### A computational survey of minimum direct gaps in crystals that contain titanium

For 10 crystals that contain titanium, the minimum direct gaps given below were computed with the unnamed code at the HSE06+D3(BJ) level. The crystal structures entering these calculations had been optimized with PBE. Values of the mean atomic mass follow from the formula of each crystal and are not calculation results.

| crystal | mean atomic mass (u) | minimum direct gap (eV) |
|---|---|---|
| Hf3TiSe8 (Pmm2) | 101.26 | 1.296 |
| Hf3TiS8 (Pmm2) | 69.98 | 2.020 |
| Hf3TiO8 (Pmm2) | 59.28 | 4.349 |
| BaTiO3 (Amm2) | 46.64 | 4.400 |
| ZrHfTi2O8 (Pmmm) | 41.12 | 3.390 |
| Ti2Sn3O10 (Cmmm) | 40.79 | 3.315 |
| Zr3TiO8 (Pmm2) | 37.46 | 4.336 |
| BaCaTi2O6 (P4/mmm) | 36.91 | 3.479 |
| TiSiC2 (Cm) | 24.99 | 1.700 |
| Ti2Si3C5 (P3m1) | 24.00 | 1.802 |

- No consistent trend connects the minimum direct gap with the mean atomic mass in the present data.
- Descending one group of the periodic table, as in Hf3TiO8 4.349 eV, Hf3TiS8 2.020 eV, Hf3TiSe8 1.296 eV, the minimum direct gap falls monotonically.
- Averaged over the 6 crystals that contain oxygen, the minimum direct gap is 3.878 eV. The other crystals average 1.704 eV.
- The minimum direct gap ranges from 1.296 eV for Hf3TiSe8 to 4.400 eV for BaTiO3.